The minimum direct gaps of crystals of space group R3m

The following table gives the calculated minimum direct gaps of 9 crystals of space group R3m. The calculations were carried out with HSE06 in the unnamed plane-wave code. All calculations were performed on structures that had been relaxed with r2SCAN beforehand. It should be borne in mind that the mean atomic mass is determined by the chemical formula alone and was not calculated.

| crystal | mean atomic mass (u) | minimum direct gap (eV) |
|---|---|---|
| Al3GaInSb5 | 87 | 0.81 |
| ZnAlSbTe | 85 | 2.03 |
| GaIn6P7 | 70 | 1.27 |
| Al7Sb3As4 | 61 | 1.24 |
| GaInCdO4 | 52 | 2.26 |
| AgCSN | 41 | 3.80 |
| B7Sb2As2P3 | 40 | 2.11 |
| ZnSiN2 | 30 | 2.06 |
| Si7GeC8 | 23 | 3.77 |

The mean atomic mass and the minimum direct gap are broadly related in the opposite sense, a higher mean atomic mass usually going with a smaller minimum direct gap. Comparison of ZnAlSbTe with Al7Sb3As4 shows a departure from this pattern. The mean atomic mass of ZnAlSbTe is higher (85 u compared with 61 u), whereas its minimum direct gap is larger (2.03 eV compared with 1.24 eV). Averaged over the 3 crystals that contain aluminium, the minimum direct gap amounts to 1.36 eV. For the rest of the table the corresponding mean is 2.54 eV.

Some of these crystals exist only on paper, and calculations of this kind do not show which of them can be made.